## Calculated electron affinity, minimum direct gap and ionisation energy of films with (101) faces

This table lists the electron affinity, minimum direct gap and ionisation energy of 7 films with (101) faces. All values were calculated with r2SCAN in GPAW 26.7.0.

| crystal | crystal structure | film | electron affinity (eV) | minimum direct gap (eV) | ionisation energy (eV) |
|---|---|---|---|---|---|
| GeO2(101) | rutile | 4.8 Å | 4.426 | 4.1 | 8.566 |
| ZnIn2Se4(101) | I-42m | 10.2 Å | 4.593 | 1.5 | 6.031 |
| Cu2HgI4(101) | I-42m | 10.8 Å | 4.134 | 1.3 | 5.402 |
| SiGe2(101) | I4_1/amd | 3.9 Å, H-capped | 2.822 | 2.4 | 5.098 |
| Bi2SeO2(101) | I4/mmm | 7.4 Å | 2.779 | 2.2 | 4.981 |
| NaMgSb(101) | P4/nmm | 11.8 Å | 3.947 | 0.9 | 4.874 |
| RbInTe2(101) | I4/mcm | 5.6 Å | 2.453 | 2.4 | 4.702 |

A rough rule holds in this set. A higher ionisation energy tends to come with a larger electron affinity. Treat it as a tendency only. Here is a case that breaks the rule. GeO2(101) has an ionisation energy of 8.566 eV, ZnIn2Se4(101) one of 6.031 eV. So the ionisation energy is higher for GeO2(101). Its electron affinity is 4.426 eV, though, and that is smaller than 4.593 eV for ZnIn2Se4(101).